We calculated densities of states near the Fermi level for 9 crystals of space group P4/mmm with PW91, using VASP, and put the results in the table below. The geometries come from an earlier relaxation with PBE. The mean atomic mass follows directly from the chemical formula, so no calculation was needed for it.

```
crystal     mean atomic mass (u)  DOS within 0.2 eV of the Fermi level (states/eV per atom)
CoNiSi4                       38                                                      0.200
Ba2TaAlSe6                    96                                                      0.221
ZrTaC2                        74                                                      0.289
AgAu                         152                                                      0.295
LuYTi2O6                      46                                                      0.392
AlIn                          71                                                      0.434
Ba2AlPSe6                     81                                                      0.616
Ba2AlAsSe6                    85                                                      0.674
ScTaCo2                       86                                                      1.167
```

If you try to line up mean atomic mass against density of states near the Fermi level here, no pattern really shows up. The range of density of states near the Fermi level runs from 0.200 states/eV per atom for CoNiSi4 up to 1.167 states/eV per atom for ScTaCo2. Ba2AlAsSe6 and ScTaCo2 have nearly the same mean atomic mass, 85 u and 86 u, but their density of states near the Fermi level differs clearly: 0.674 states/eV per atom against 1.167 states/eV per atom.